### Calculated lattice parameter c and mean nearest-neighbour distance of crystals of space group Pm that contain selenium

For 8 crystals of space group Pm that contain selenium we calculated the lattice parameter c and mean nearest-neighbour distance with AM05 in SIESTA. The values are set out in the following table. Mean atomic mass is included for reference. It is set by the formula and is not a calculated quantity.

| crystal | mean atomic mass (u) | c (Å) | mean nearest-neighbour distance (Å) |
|---|---|---|---|
| ZnHg3TeSe2S | 123 | 7.4962 | 2.57 |
| Cd4Te3Se | 114 | 7.8332 | 2.72 |
| Zn4Te2SeS | 78 | 7.1511 | 2.46 |
| MgZn3Te2SeS | 73 | 7.2284 | 2.49 |
| Mg2Zn2Te2SeS | 68 | 7.3467 | 2.52 |
| Mg3ZnTe2SeS | 63 | 7.4769 | 2.56 |
| Mg4Te2SeS | 58 | 7.5775 | 2.60 |
| ZnBe3SeO3 | 27 | 5.3833 | 1.74 |

Cd4Te3Se shows the largest lattice parameter c in the table, at 7.8332 Å, whilst ZnBe3SeO3 shows the smallest, at 5.3833 Å. Without exception, each crystal holds the same rank for mean nearest-neighbour distance as for lattice parameter c.